Using PBE in the unnamed code, we computed the volume per atom and density of 7 crystals of space group Im-3m that contain hydrogen. The table summarizes what came out. The mean atomic mass follows from the formula, so it does not depend on the method used.

```
crystal  volume per atom (Å³)  density (g/cm³)  mean atomic mass (u)
LiH3                     5.53              0.7                   2.5
BeH4                     4.89              0.9                   2.6
Na3BiH6                 28.58              1.6                  28.4
TiH3                     6.44              3.3                  12.7
LuH4                    10.83              5.5                  35.8
PbH6                     7.02              7.2                  30.5
Mo3H                    14.92              8.0                  72.2
```

The density spans a range from 0.7 g/cm³ for LiH3 up to 8.0 g/cm³ for Mo3H. In most rows, a higher mean atomic mass is paired with a higher density. Treat this as a tendency, not a rule.

A counterexample: Na3BiH6 (mean atomic mass 28.4 u, density 1.6 g/cm³) and TiH3 (mean atomic mass 12.7 u, density 3.3 g/cm³). The mean atomic mass of Na3BiH6 is higher, yet its density is lower. Although the atoms of Na3BiH6 are heavier than those of TiH3, Na3BiH6 has the lower density. Its volume per atom is 28.58 Å³, compared with 6.44 Å³ for TiH3, and since density is mean atomic mass over volume per atom, this difference in volume decides the comparison.